## Point defects in crystals that contain indium, calculated change in volume per atom and distance to the site's neighbours

Table lists 9 point defects in crystals that contain indium with change in volume per atom and distance to the site's neighbours, calculated with r2SCAN in VASP.

```
crystal     crystal structure                      defect  change in volume (%)  mean distance to neighbours (Å)
In                     I4/mmm  Pb-doped, cell of 27 atoms                   0.6                            3.374
GaInSb2                  P3m1  Pb-doped, cell of 36 atoms                   1.1                            2.919
AlInS3               P6_3/mmc                    12.5% Sn                   0.5                            2.725
Al3InN4                    Pm                     6.25% C                   0.7                            2.025
AlIn2Sb2As               P3m1                      25% Cd                  −0.5                            2.715
Ga5InP6                  P3m1  Ge-doped, cell of 36 atoms                   0.5                            2.416
Al2Ga3InP6               Pmm2  Cd-doped, cell of 24 atoms                   1.7                            2.530
GaIn5As6                P-4m2  Zn-doped, cell of 48 atoms                  −0.2                            2.497
GaInAs2                  P3m1  Sn-doped, cell of 32 atoms                   0.8                            2.640
```

Checked distance to the site's neighbours against change in volume per atom: no clear connection in these data. Range of change in volume per atom: from −0.5 % for AlIn2Sb2As with 25% Cd to 1.7 % for Cd-doped Al2Ga3InP6.